**Films with (001) faces: mean nearest-neighbour distance, band gap, surface energy and ionisation energy**

For 6 films with (001) faces, we calculated mean nearest-neighbour distance, band gap, surface energy and ionisation energy with PBEsol, using CP2K. The results are given in the following table.

| crystal | crystal structure | film | mean nearest-neighbour distance (Å) | band gap (eV) | surface energy (J/m²) | ionisation energy (eV) |
|---|---|---|---|---|---|---|
| LiScO2(001) | P4_12_12 | 9.9 Å | 1.9289 | 3.6 | 1.29 | 5.117 |
| TiO2(001) | I4_1/amd | 14.3 Å | 1.9320 | 1.3 | 1.21 | 6.255 |
| TaAlO4(001) | P2/c | 7.3 Å | 1.8693 | 3.1 | 1.74 | 6.656 |
| NaF(001) | rock salt | 7.0 Å | 2.3303 | 5.7 | 0.32 | 6.717 |
| LaNbO4(001) | I4_1/a | 5.9 Å | 1.9467 | 4.1 | 0.73 | 6.801 |
| SnO2(001) | Pa-3 | 7.8 Å | 2.0537 | 0.5 | 1.60 | 7.286 |

The band gap ranges from 0.5 eV for SnO2(001) to 5.7 eV for NaF(001). The band gap and the surface energy tend to move in opposite directions: a larger band gap usually comes with a lower surface energy. Against this trend, LiScO2(001) has a larger band gap than TiO2(001) (3.6 eV versus 1.3 eV), and still the surface energy of LiScO2(001) is higher: 1.29 J/m² against 1.21 J/m².